For 8 films that contain gallium the calculated minimum direct gap, surface energy and electron affinity are given below. The calculations used PBE and were run in VASP 6.6.1.

```
crystal         crystal structure    film  minimum direct gap (eV)  surface energy (J/m²)  electron affinity (eV)
GaIn4P5(11-20)                R3m   4.2 Å                      1.9                   0.45                    3.59
AlGa2As3(100)                Imm2   4.1 Å                      1.8                   0.48                    3.65
Ga2SbP(100)                Pmn2_1   8.3 Å                      1.6                   0.38                    3.83
Ga2CS(11-20)                  R3m   3.5 Å                      1.8                   0.70                    3.90
GaAlAs2(100)                P-4m2  10.2 Å                      1.3                   0.64                    4.30
Ga2InN3(010)                   Cm  10.0 Å                      0.9                   1.40                    4.45
Ga2SbAs(11-20)                R3m   6.3 Å                      0.5                   0.49                    4.61
AlGaO3(10-11)                 R-3   8.1 Å                      2.6                   1.58                    4.63
```

- The electron affinity is largest for AlGaO3(10-11), with 4.63 eV, and smallest for GaIn4P5(11-20), with 3.59 eV.
- There is a tendency for electron affinity and surface energy to go up together, with some exceptions.
- Compare Ga2SbAs(11-20) and Ga2CS(11-20): electron affinity 4.61 eV and 3.90 eV, surface energy 0.49 J/m² and 0.70 J/m². Here the crystal with the larger electron affinity has the lower surface energy, against the trend.
- Ga2SbAs(11-20) and AlGaO3(10-11) are almost equal in electron affinity, at 4.61 eV and 4.63 eV, but clearly apart in surface energy, at 0.49 J/m² and 1.58 J/m².